Crystals of three elements: band gaps

Calculations with PBE in GPAW 26.7.0 gave the band gaps shown here. The set covers 16 crystals of three elements. Structures come from an earlier relaxation with r2SCAN. Mean atomic mass comes from the formula, not from the calculations.

| crystal | structure | band gap (eV) | mean atomic mass (u) |
|---|---|---|---|
| HgCdTe2 | P3m1 | 0.0 | 142.05 |
| CsHgSe | Cmcm | 0.0 | 137.49 |
| Ta3WC2 | P3m1 | 0.0 | 125.12 |
| HfRhGe | P-62m | 0.0 | 118.01 |
| Sc2CdTe4 | I-4 | 1.4 | 101.82 |
| Zn5Te4Se | Imm2 | 1.1 | 91.63 |
| SiGe2Sn | I-42d | 0.4 | 73.01 |
| IrRu3O8 | C2/m | 0.0 | 51.95 |
| Ti2AlCu | Cmmm | 0.0 | 46.57 |
| ZrTi2C3 | P-3m1 | 0.0 | 37.17 |
| HfSi4C5 | I-4 | 1.8 | 35.09 |
| Si3SnO8 | Fmm2 | 3.6 | 27.58 |
| Ca2OF2 | Cmmm | 3.0 | 26.83 |
| Si2CO6 | C222 | 6.1 | 18.24 |
| MgCN2 | R-3m | 3.8 | 16.08 |
| AlHO2 | Pa-3 | 5.6 | 15.00 |

Group 1: the 5 crystals that contain oxygen, mean band gap 3.7 eV. Group 2: all others, mean band gap 0.8 eV. A larger band gap usually goes with a lower mean atomic mass in this table.

Not all pairs follow the trend. Sc2CdTe4 has a larger band gap than ZrTi2C3 (1.4 eV vs. 0.0 eV). Its mean atomic mass is higher, though: 101.82 u vs. 37.17 u. One more exception concerns Zn5Te4Se and Ti2AlCu. The band gap is 1.1 eV for Zn5Te4Se and 0.0 eV for Ti2AlCu, so it is larger for Zn5Te4Se. The mean atomic mass is 91.63 u for Zn5Te4Se and 46.57 u for Ti2AlCu. So Zn5Te4Se has the higher mean atomic mass here as well. Measured band gaps are usually larger than those calculated with PBE.